### Computed values for crystals of four elements: minimum direct gap, effective hole mass and effective electron mass

Calculations with r2SCAN in VASP give the minimum direct gap, effective hole mass and effective electron mass of the 10 crystals of four elements listed in the table below. All crystal structures were first relaxed with a different method, namely PBEsol, and then used in these calculations.

| crystal | structure | minimum direct gap (eV) | hole mass (mₑ) | electron mass (mₑ) |
|---|---|---|---|---|
| Cd2PbSeS2 | P3m1 | 1.73 | 0.641 | 0.758 |
| Sr4ZrTi3O12 | Pmmm | 2.60 | 1.300 | 0.672 |
| YScGaN3 | Cm | 2.17 | 0.510 | 0.331 |
| CsSbP2O8 | P-3 | 3.87 | 2.423 | 1.053 |
| ZrSi2SnO8 | Immm | 3.15 | 1.562 | 0.384 |
| LiSbSeO | R3m | 2.17 | 0.604 | 0.408 |
| LaSc2AlO6 | P-3m1 | 3.67 | 1.273 | 0.859 |
| Al3Ga4SbAs6 | I-4m2 | 1.16 | 0.192 | 0.095 |
| AlGaInP3 | P3m1 | 1.55 | 0.275 | 0.157 |
| Al2GaInSb4 | Cm | 0.80 | 0.133 | 0.068 |

A larger minimum direct gap mostly goes together with a larger effective hole mass in this table, although some crystals depart from this. YScGaN3 is an exception: its minimum direct gap is larger than that of Cd2PbSeS2 (2.17 eV against 1.73 eV), yet its effective hole mass is smaller, 0.510 mₑ against 0.641 mₑ. Averaged over the 5 crystals that contain oxygen, the minimum direct gap comes to 3.09 eV, compared with 1.48 eV for the rest. Of all the crystals in the table, CsSbP2O8 has the largest minimum direct gap, 3.87 eV, and Al2GaInSb4 the smallest, 0.80 eV.